Listed below are 6 crystals of two elements together with their birefringence and elastic constant C44. These quantities were computed with r2SCAN, and the calculations were run in the unnamed plane-wave code.

| crystal | structure | birefringence, extraordinary less ordinary index | C44 (GPa) |
|---|---|---|---|
| GeO2 | rutile | 0.081 | 158.3 |
| GeC | P3m1 | 0.035 | 140.8 |
| AlN | wurtzite | 0.046 | 123.1 |
| GaN | wurtzite | 0.034 | 98.0 |
| HfO2 | P4_2/nmc | -0.111 | 18.0 |
| CsF | rock salt | 0.000 | 7.2 |

The highest elastic constant C44 in the table belongs to GeO2, with 158.3 GPa. The lowest elastic constant C44 is that of CsF, with 7.2 GPa. A higher birefringence is, for the most part, accompanied by a higher elastic constant C44. A counterexample is provided by AlN and GeC. With a birefringence of 0.046, AlN exceeds the 0.035 of GeC in this respect, yet its elastic constant C44 is lower: 123.1 GPa, as opposed to 140.8 GPa for GeC.